Below are 9 films with (0001) faces. Their mean nearest-neighbour distance and surface energy were computed at the WC level with SIESTA.

\begin{tabular}{lrrrr}
\hline
crystal & crystal structure & film & mean nearest-neighbour distance (Å) & surface energy (J/m²) \\
\hline
Ga2Se3(0001) & R-3c & 8.8 Å & 2.580 & -0.01 \\
Pb(0001) & hcp & 5.8 Å & 3.330 & 0.34 \\
Li3Ag(0001) & P6\_3/mmc & 7.0 Å & 2.753 & 0.80 \\
GeO2(0001) & P3\_121 & 7.5 Å & 1.781 & 0.89 \\
Ag3Sn(0001) & P6\_3/mmc & 7.1 Å & 2.957 & 0.91 \\
In2O3(0001) & R-3c & 9.7 Å & 2.104 & 1.23 \\
Ti2O3(0001) & R-3c & 4.6 Å & 1.872 & 1.40 \\
Rh2O3(0001) & R-3c & 9.4 Å & 1.973 & 1.61 \\
Si3N4(0001) & P6\_3/m & 4.4 Å & 1.682 & 3.14 \\
\hline
\end{tabular}

Next we compare the mean nearest-neighbour distance with the surface energy. Crystals with a larger mean nearest-neighbour distance mostly have a lower surface energy. Ag3Sn(0001) and Ga2Se3(0001) run against this tendency. Although Ag3Sn(0001) has the larger mean nearest-neighbour distance (2.957 Å, compared with 2.580 Å for Ga2Se3(0001)), its surface energy of 0.91 J/m² is higher than the -0.01 J/m² of Ga2Se3(0001). The mean nearest-neighbour distance ranges from 1.682 Å for Si3N4(0001) to 3.330 Å for Pb(0001). So Pb(0001) has the largest value, and Si3N4(0001) has the smallest.